Young's modulus, density, Poisson's ratio and elastic constant C33 in crystals that contain zinc

Here we compare 8 crystals that contain zinc. We calculate their Young's modulus, density, Poisson's ratio and elastic constant C33 with PBEsol, using GPAW.

```
crystal             Young's modulus (GPa)  density (g/cm³)  Poisson's ratio  C33 (GPa)
LiZnPSe4 (I-4)                      29.97            4.107             0.31      34.65
Zn3TeS2 (I-4m2)                     77.88            4.905             0.31      88.81
MgZnSe2 (P6_3mc)                    52.90            4.241             0.34      97.90
Zn2CdTe2Se (I-4m2)                  54.46            5.758             0.32      68.95
Zn3Hg3Se2S4 (P3m1)                  56.51            6.417             0.35     118.52
ZnO (P4_2/mnm)                      92.23            5.474             0.39     232.28
MgZn2SeS2 (I-4m2)                   68.46            3.867             0.33      88.15
ZnHgSe2 (P3m1)                      50.28            6.896             0.35     105.94
```

Crystals with a higher elastic constant C33 mostly have a higher Poisson's ratio as well. The tendency fails for Zn3TeS2 against Zn2CdTe2Se: the elastic constant C33 of Zn3TeS2 is higher (88.81 GPa versus 68.95 GPa), and still its Poisson's ratio is lower (0.31 versus 0.32). The elastic constant C33 is highest for ZnO and lowest for LiZnPSe4: 232.28 GPa against 34.65 GPa.